Calculated change in volume per atom and distance to the site's neighbours of point defects in crystals that contain gallium

Using the unnamed code, I obtained the change in volume per atom and distance to the site's neighbours of 14 point defects in crystals that contain gallium at the r2SCAN level. These calculated values are listed in the table.

| crystal | crystal structure | defect | change in volume (%) | mean distance to neighbours (Å) |
|---|---|---|---|---|
| La2GaIn | P4/mmm | Sn-doped, cell of 32 atoms | 0.910 | 3.3471 |
| Ga2In2AsP3 | Cmm2 | S-doped, cell of 32 atoms | 0.264 | 2.5486 |
| Ga3Sb2As | I-4m2 | 11.1% Se | 0.809 | 2.6340 |
| GaCuHg2S4 | I-4 | In-doped, cell of 32 atoms | 1.032 | 2.5226 |
| Al5Ga3AsP7 | R3m | B-doped, cell of 48 atoms | -1.962 | 2.0798 |
| GaAs | Pa-3 | Ge-doped, cell of 32 atoms | -0.315 | 2.4625 |
| Ga4SnSb2Te | I-42m | Hg-doped, cell of 32 atoms | 0.857 | 2.7941 |
| Ga3InCu4O8 | P2/m | Sn-doped, cell of 32 atoms | 3.932 | 2.1101 |
| Ga2In5As5P2 | R3m | Cd-doped, cell of 56 atoms | -0.098 | 2.5706 |
| Ga3In2Sb5 | R3m | Pb-doped, cell of 30 atoms | 1.341 | 2.9167 |
| Cr3Ga | Pm-3n | V-doped, cell of 32 atoms | 0.492 | 2.6589 |
| ZnGaNO | Pca2_1 | As-doped, cell of 32 atoms | 4.652 | 2.2948 |
| GaIn4Sb5 | R3m | 5% Te | 0.957 | 2.9465 |
| GaN | wurtzite | 4.17% O, +2% biaxial strain in the (0001) plane | 0.487 | 2.0463 |

- The distance to the site's neighbours and the change in volume per atom show no consistent relation across these crystals.
- Splitting the table, the 4 crystals that contain antimony average 2.8228 Å in distance to the site's neighbours, while the others average 2.4641 Å.
- With distances to the site's neighbours of 2.0798 Å and 2.1101 Å, B-doped Al5Ga3AsP7 and Sn-doped Ga3InCu4O8 are almost alike in this respect. Their changes in volume per atom, however, are distinctly different: -1.962 % and 3.932 %.
- I find the largest distance to the site's neighbours for Sn-doped La2GaIn (3.3471 Å) and the smallest distance to the site's neighbours for GaN with 4.17% O (2.0463 Å).